Band gaps computed for crystals of space group Cm that contain oxygen

For 7 crystals of space group Cm that contain oxygen I have put together the band gaps below. None of these numbers are measured. They come from HSE06 calculations run in the unnamed plane-wave code. The crystal structures themselves had been relaxed beforehand with a different method, PBEsol. Only the mean atomic mass is not a calculated value here. It is taken from the formula of each crystal.

| crystal | mean atomic mass (u) | band gap (eV) |
|---|---|---|
| HfGe5N4O6 | 43.4 | 2.719 |
| HfMoO5 | 50.6 | 3.014 |
| AlInO3 | 38.0 | 3.661 |
| Ca5CdO6 | 34.1 | 3.807 |
| YAlGa2O6 | 35.1 | 4.782 |
| TaNbAl2O8 | 38.0 | 5.231 |
| Sc2SiGeO7 | 27.5 | 6.542 |

As a rough guide, the crystals whose mean atomic mass is higher are mostly the ones whose band gap is smaller. Compare TaNbAl2O8 with Ca5CdO6: the mean atomic mass is 38.0 u for TaNbAl2O8 and 34.1 u for Ca5CdO6, so TaNbAl2O8 has the higher mean atomic mass. Even so, its band gap of 5.231 eV is larger than the 3.807 eV of Ca5CdO6. The band gap ranges from 2.719 eV for HfGe5N4O6 up to 6.542 eV for Sc2SiGeO7.